We calculate the distance to the site's neighbours and change in volume per atom of 10 point defects in crystals that contain carbon with PET-OMAD-S, using UPET, and collect the results in the table below.

```
crystal     crystal structure                                           defect  mean distance to neighbours (Å)  change in volume (%)
Nb2PC                P6_3/mmc                       As-doped, cell of 32 atoms                            2.619                  0.70
WMoC                 P2_12_12                                            25% P                            2.309                  7.57
NbW2CN2                  Amm2                                            25% O                            2.231                  0.89
ZrAlWC                  P-6m2                       Nb-doped, cell of 32 atoms                            2.184                 -0.91
SiC                       R3m                       Ge-doped, cell of 40 atoms                            2.177                  4.02
Si5C                     P3m1                        B-doped, cell of 24 atoms                            2.110                  0.95
TaSiC2                   P3m1  25% N, +4.5% biaxial strain in the (0001) plane                            2.017                 -0.32
WMoSi2C4                 P3m1                       Al-doped, cell of 32 atoms                            2.004                  0.91
Al2CS                     R3m                                            25% P                            1.805                  0.86
Si3Ge2SnC2               P3m1                        N-doped, cell of 32 atoms                            1.679                  2.61
```

The distance to the site's neighbours ranges from 1.679 Å for N-doped Si3Ge2SnC2 to 2.619 Å for As-doped Nb2PC. The change in volume per atom and the distance to the site's neighbours show no clear relation in this table. Averaged over the 5 crystals that contain silicon, the distance to the site's neighbours is 1.997 Å, compared with 2.230 Å for the rest.